Calculated change in volume per atom and substitution energy for point defects in crystals that contain tellurium

The change in volume per atom and substitution energy of 15 point defects in crystals that contain tellurium were calculated with PBEsol in VASP and are gathered in the table that follows.

```
crystal,crystal structure,defect,change in volume (%),substitution energy (eV)
Mg4Te2SeS,Amm2,"Br-doped, cell of 32 atoms",2.713,1.40
Cd2HgTe3,Pm,"In-doped, cell of 24 atoms",1.470,0.64
Al2Bi2Te3,R-3m,"Br-doped, cell of 28 atoms",0.678,-0.64
Sn3TeSe2,P-3m1,"Bi-doped, cell of 24 atoms",-0.198,1.01
MnAl2Te4,I-42m,"Ag-doped, cell of 28 atoms",-0.359,-0.05
ZnCu2GeTe4,I-42m,"Ni-doped, cell of 32 atoms",-0.582,0.19
GaInTe2,R-3m,"Mg-doped, cell of 28 atoms",-0.731,-0.94
PbTe,rock salt,"Se-doped, cell of 32 atoms",-0.884,-0.20
KLiTe,P4/nmm,"Ni-doped, +1.5% biaxial strain in the (001) plane, cell of 24 atoms",-1.311,2.73
NiTeSe,P3m1,"S-doped, cell of 27 atoms",-1.327,-0.01
PdPtTe4,P-3m1,"S-doped, cell of 24 atoms",-1.491,0.37
Zn3CdTeS3,P3m1,"Se-doped, cell of 32 atoms",-1.493,-0.79
Sc6NiTe2,P-62m,"Se-doped, cell of 27 atoms",-1.539,-0.48
ZnHgTeS,Pmm2,"As-doped, cell of 32 atoms",-1.742,0.79
Sn4Pb2Te3Se3,P2/m,"Ga-doped, cell of 24 atoms",-2.303,0.46
```

Within this table there is no discernible connection between the substitution energy and the change in volume per atom. No crystal here exceeds Ni-doped KLiTe in substitution energy, and none falls below Mg-doped GaInTe2, whose value of −0.94 eV compares with 2.73 eV for Ni-doped KLiTe.

The defect energies are for neutral defects, where atoms are exchanged with the pure elements.